# Density and volume per atom of crystals that contain strontium

For 15 crystals that contain strontium, the density and volume per atom are given in the following table. The values were obtained from calculations with LDA in VASP. It should be kept in mind that the mean atomic mass follows from the formula and is not a result of the calculations.

```
crystal                    density (g/cm³)  volume per atom (Å³)  mean atomic mass (u)
SrBi3 (Cu3Au type)                    9.84                  30.1                 178.6
SrHfO3 (Pnma)                         7.99                  13.1                  62.8
SrCu2As2 (I4/mmm)                     6.75                  17.9                  72.9
SrAuSi3 (I4mm)                        6.59                  18.6                  73.8
SrTiO3 (cubic perovskite)             5.30                  11.5                  36.7
SrSnP (P4/nmm)                        4.89                  26.8                  79.1
Ba3Sr (Fm-3m)                         3.93                  52.7                 124.9
SrB6 (Pm-3m)                          3.57                  10.1                  21.8
SrAl2Cl2 (P-3m1)                      2.89                  24.4                  42.5
RbSr3 (Fm-3m)                         2.79                  51.8                  87.1
SrMg (P-3m1)                          2.62                  35.5                  56.0
SrMg (R-3m)                           2.61                  35.6                  56.0
SrMg (WC type)                        2.56                  36.2                  56.0
SrMg (rock salt)                      2.37                  39.3                  56.0
SrMg (zinc blende)                    1.69                  55.1                  56.0
```

As a rule, crystals with a higher density are seen to have a smaller volume per atom, although there are exceptions. An exception to this tendency is formed by SrBi3 and SrB6. The density of SrBi3 is higher (9.84 g/cm³ against 3.57 g/cm³), yet its volume per atom (30.1 Å³) is larger than that of SrB6 (10.1 Å³).

Density is mean atomic mass divided by volume per atom. SrBi3 has the larger volume per atom, but its mean atomic mass of 178.6 u exceeds the 21.8 u of SrB6, and this makes SrBi3 the denser crystal. Another exception is seen when Ba3Sr is compared with SrMg (P-3m1). Although the density of Ba3Sr is higher (3.93 g/cm³ versus 2.62 g/cm³), the volume per atom of Ba3Sr is larger, with 52.7 Å³ against 35.5 Å³. The higher density of Ba3Sr may seem surprising, since its volume per atom is larger than that of SrMg (P-3m1). The reason is that its atoms are heavier on average, 124.9 u against 56.0 u.